# Minimum direct gap, ionisation energy and electron affinity for a set of single layers that contain sulfur

Calculations with VASP at the PBEsol level furnish the minimum direct gap, ionisation energy and electron affinity of the 7 single layers that contain sulfur collected in the following table. The geometries used here are those obtained from an earlier relaxation with PBE.

```
crystal  minimum direct gap (eV)  ionisation energy (eV)  electron affinity (eV)
Sb2Te2S                     0.95                    5.08                     4.4
Hf2Se3S                     0.67                    5.71                     5.1
Hf4Se7S                     0.62                    5.65                     5.1
Zr3Se5S                     1.15                    5.73                     5.2
ZrHf3S8                     1.17                    6.41                     5.2
Sn2Se3S                     0.84                    6.08                     5.3
ZrTi3S8                     0.20                    5.94                     5.8
```

On the whole, crystals with a higher ionisation energy also have a larger electron affinity, though the tendency is not without exceptions. Compare ZrHf3S8 with ZrTi3S8: the ionisation energy is higher for ZrHf3S8 (6.41 eV, against 5.94 eV), whereas the electron affinity is smaller (5.2 eV, against 5.8 eV). The extremes of ionisation energy are found in ZrHf3S8 (6.41 eV) and Sb2Te2S (5.08 eV).